In the following table, 7 crystals of three elements are compared by their maximum atomic spin moments. These values come from calculations with PBE in Quantum ESPRESSO. The column with the mean atomic mass follows from the formula alone and is not a calculated result.

\begin{tabular}{lrrr}
\hline
crystal & structure & max. spin moment of an atom (μB) & mean atomic mass (u) \\
\hline
CdCu2O3 & I-4m2 & 0.58 & 48 \\
GaFe6Bi & P-6m2 & 2.46 & 77 \\
Fe9PdPt2 & P4/mmm & 2.78 & 83 \\
LuCrO3 & R-3c & 2.26 & 55 \\
FeCo2Ni & R3m & 2.50 & 58 \\
Mn3Cu3Sn2 & P-6m2 & 2.66 & 74 \\
ZnFe2Se4 & spinel & 0.98 & 70 \\
\hline
\end{tabular}

The largest maximum atomic spin moment is found for Fe9PdPt2 and the smallest for CdCu2O3, with values of 2.78 μB and 0.58 μB. As a rough trend, the maximum atomic spin moment is larger for crystals whose mean atomic mass is higher. An exception is GaFe6Bi: its mean atomic mass is higher than that of FeCo2Ni (77 u against 58 u), yet its maximum atomic spin moment is smaller (2.46 μB against 2.50 μB).